Computed values for films with (0001) faces: density of states near the Fermi level and work function

Below are the density of states near the Fermi level and work function of 7 films with (0001) faces. None of these numbers comes from experiment. They were all calculated in PySCF at the PW91 level. A note on structures. These were relaxed with PBEsol before the calculations here.

<table>
<tr><th>crystal</th><th>crystal structure</th><th>film</th><th>DOS within 0.2 eV of the Fermi level (states/eV per atom)</th><th>work function (eV)</th></tr>
<tr><td>Mn3Ir(0001)</td><td>–</td><td>8 Å, Mn at the surface</td><td>1.207</td><td>4.9</td></tr>
<tr><td>Mn3Al3Ir2(0001)</td><td>–</td><td>8 Å, Al at the surface</td><td>0.914</td><td>4.8</td></tr>
<tr><td>Mo3Sn(0001)</td><td>P6_3/mmc</td><td>7.0 Å</td><td>0.644</td><td>4.7</td></tr>
<tr><td>Ge(0001)</td><td>hcp</td><td>12.5 Å</td><td>0.533</td><td>4.4</td></tr>
<tr><td>SnPb3(0001)</td><td>P6_3/mmc</td><td>11.3 Å</td><td>0.524</td><td>3.9</td></tr>
<tr><td>Pt2Sn3(0001)</td><td>P6_3/mmc</td><td>19.5 Å</td><td>0.397</td><td>3.9</td></tr>
<tr><td>Ag(0001)</td><td>P6_3/mmc</td><td>16.5 Å</td><td>0.285</td><td>4.4</td></tr>
</table>

A rough rule holds in this set. A higher density of states near the Fermi level tends to come with a larger work function. Treat it as a tendency only. Not every pair follows the trend. For SnPb3(0001) the density of states near the Fermi level is 0.524 states/eV per atom and the work function is 3.9 eV. For Ag(0001) they are 0.285 states/eV per atom and 4.4 eV. So SnPb3(0001) has the higher density of states near the Fermi level, but its work function is smaller. The mean work function is 4.2 eV for the 3 crystals that contain tin. It is 4.6 eV for the others in the table.